Results for crystals of space group I4/mcm: lattice parameter c, density and volume per atom

The table lists the lattice parameter c, density and volume per atom of 6 crystals of space group I4/mcm, as calculated with N12 in VASP.

| crystal | c (Å) | density (g/cm³) | volume per atom (Å³) |
|---|---|---|---|
| In2Ir | 5.666 | 11.92 | 19.6 |
| In2Pt | 5.502 | 11.66 | 20.2 |
| In2Rh | 5.731 | 9.43 | 19.5 |
| In2Co | 5.575 | 8.89 | 18.0 |
| SrSnO3 | 8.205 | 6.44 | 13.1 |
| SrTiO3 | 7.785 | 5.21 | 11.7 |

- The lattice parameter c is largest for SrSnO3 and smallest for In2Pt, with values of 8.205 Å and 5.502 Å respectively.
- Where the volume per atom is larger, the lattice parameter c is usually smaller.
- Not all crystals follow this pattern. For In2Ir, the volume per atom is 19.6 Å³ and thus larger than the 18.0 Å³ of In2Co, while the lattice parameter c of In2Ir (5.666 Å) is larger than that of In2Co (5.575 Å).
- No monotonic trend in lattice parameter c is found down the group in the series In2Co 5.575 Å, In2Rh 5.731 Å, In2Ir 5.666 Å, in which only one element is varied.